The following table holds calculated maximum atomic spin moment and density of states near the Fermi level for 8 crystals of space group C2/m. The unnamed code was used with PBEsol for all of them.

| crystal | max. spin moment of an atom (μB) | DOS within 0.2 eV of the Fermi level (states/eV per atom) |
|---|---|---|
| FeCo2Ni2 | 2.5 | 1.0 |
| Co4Pd3 | 1.9 | 0.9 |
| ZrTi2VN4 | 0.6 | 0.4 |
| CoNi2Pt | 1.7 | 1.2 |
| NiPd | 0.8 | 1.5 |
| Cr3Te4 | 3.1 | 0.4 |
| FeNi7 | 2.7 | 1.2 |
| CoPd2Rh | 2.0 | 1.3 |

Sort the crystals by maximum atomic spin moment. The density of states near the Fermi level then follows no clear trend.